# Notes on lattice parameter b, Debye temperature and lattice parameter c in crystals of space group F222 that contain silicon

Table of lattice parameter b, Debye temperature and lattice parameter c, calculated with PET-OMAD-S in UPET 0.3.1, covering 8 crystals of space group F222 that contain silicon.

```
crystal	b (Å)	elastic Debye temperature (K)	c (Å)
ZrHfSi4	8.5282	459.56	8.959
HfNbSi4	8.4001	517.79	8.764
HfTaSi4	8.3906	476.32	8.743
HfTiSi4	8.3656	509.15	8.730
TiNbSi2Ge2	8.4396	542.23	8.671
TiTaSi2Ge2	8.4354	490.04	8.640
TiNbSi4	8.2591	645.56	8.575
TiVSi2Ge2	8.2477	580.65	8.521
```

The Debye temperature broadly runs against the lattice parameter c: a larger lattice parameter c usually comes with a lower Debye temperature. HfNbSi4 goes against this: its lattice parameter c is larger than that of TiTaSi2Ge2 (8.764 Å against 8.640 Å), yet its Debye temperature of 517.79 K is higher than the 490.04 K of TiTaSi2Ge2. The Debye temperature goes down steadily as one element is swapped for the next down its group (TiVSi2Ge2 580.65 K, TiNbSi2Ge2 542.23 K, TiTaSi2Ge2 490.04 K).